# Crystals that contain manganese: degree of spin polarisation near the Fermi level, density of states near the Fermi level, net spin moment per atom and mean nearest-neighbour distance

We calculated the degree of spin polarisation near the Fermi level, density of states near the Fermi level, net spin moment per atom and mean nearest-neighbour distance of 10 crystals that contain manganese with LDA, using the unnamed plane-wave code. The table shows the results.

```json
[
  {"crystal": "Mn3Sn", "structure": "P6_3/mmc", "degree of spin polarisation (%)": 66.0, "DOS within 0.2 eV of the Fermi level (states/eV per atom)": 1.42, "net moment per atom (μB)": 1.04, "mean nearest-neighbour distance (Å)": 2.445},
  {"crystal": "NbMnGe", "structure": "P-62m", "degree of spin polarisation (%)": 19.7, "DOS within 0.2 eV of the Fermi level (states/eV per atom)": 0.76, "net moment per atom (μB)": 0.19, "mean nearest-neighbour distance (Å)": 2.457},
  {"crystal": "Mn3Ge2Pb", "structure": "P6/mmm", "degree of spin polarisation (%)": 3.8, "DOS within 0.2 eV of the Fermi level (states/eV per atom)": 0.57, "net moment per atom (μB)": 0.90, "mean nearest-neighbour distance (Å)": 2.472},
  {"crystal": "MnGaCo2", "structure": "Heusler", "degree of spin polarisation (%)": 83.4, "DOS within 0.2 eV of the Fermi level (states/eV per atom)": 0.51, "net moment per atom (μB)": 1.01, "mean nearest-neighbour distance (Å)": 2.412},
  {"crystal": "Mn2FeCoB4", "structure": "Pm", "degree of spin polarisation (%)": 33.2, "DOS within 0.2 eV of the Fermi level (states/eV per atom)": 0.60, "net moment per atom (μB)": 0.57, "mean nearest-neighbour distance (Å)": 1.942},
  {"crystal": "Mn2CoRu", "structure": "Pmmm", "degree of spin polarisation (%)": 4.9, "DOS within 0.2 eV of the Fermi level (states/eV per atom)": 1.71, "net moment per atom (μB)": 1.12, "mean nearest-neighbour distance (Å)": 2.430},
  {"crystal": "Mn2SeO", "structure": "I-4m2", "degree of spin polarisation (%)": 29.7, "DOS within 0.2 eV of the Fermi level (states/eV per atom)": 0.78, "net moment per atom (μB)": 1.51, "mean nearest-neighbour distance (Å)": 2.098},
  {"crystal": "MnNi3", "structure": "Cu3Au type", "degree of spin polarisation (%)": 24.3, "DOS within 0.2 eV of the Fermi level (states/eV per atom)": 1.30, "net moment per atom (μB)": 1.01, "mean nearest-neighbour distance (Å)": 2.444},
  {"crystal": "MnBe3", "structure": "Cu3Au type", "degree of spin polarisation (%)": 61.5, "DOS within 0.2 eV of the Fermi level (states/eV per atom)": 0.55, "net moment per atom (μB)": 0.18, "mean nearest-neighbour distance (Å)": 2.251},
  {"crystal": "MnPt3", "structure": "Cu3Au type", "degree of spin polarisation (%)": 38.5, "DOS within 0.2 eV of the Fermi level (states/eV per atom)": 0.89, "net moment per atom (μB)": 1.03, "mean nearest-neighbour distance (Å)": 2.716}
]
```

Among these crystals, the net spin moment per atom is largest for Mn2SeO (1.51 μB) and smallest for MnBe3 (0.18 μB). The density of states near the Fermi level and the net spin moment per atom tend to rise together: a higher density of states near the Fermi level usually goes with a larger net spin moment per atom. The tendency does not hold for NbMnGe and MnGaCo2. Although the density of states near the Fermi level of NbMnGe is higher (0.76 states/eV per atom against 0.51 states/eV per atom), its net spin moment per atom is smaller (0.19 μB against 1.01 μB). The tendency also fails for Mn3Sn and Mn2SeO. Although Mn3Sn has the higher density of states near the Fermi level, 1.42 states/eV per atom against 0.78 states/eV per atom for Mn2SeO, its net spin moment per atom of 1.04 μB is smaller than that of Mn2SeO, which is 1.51 μB.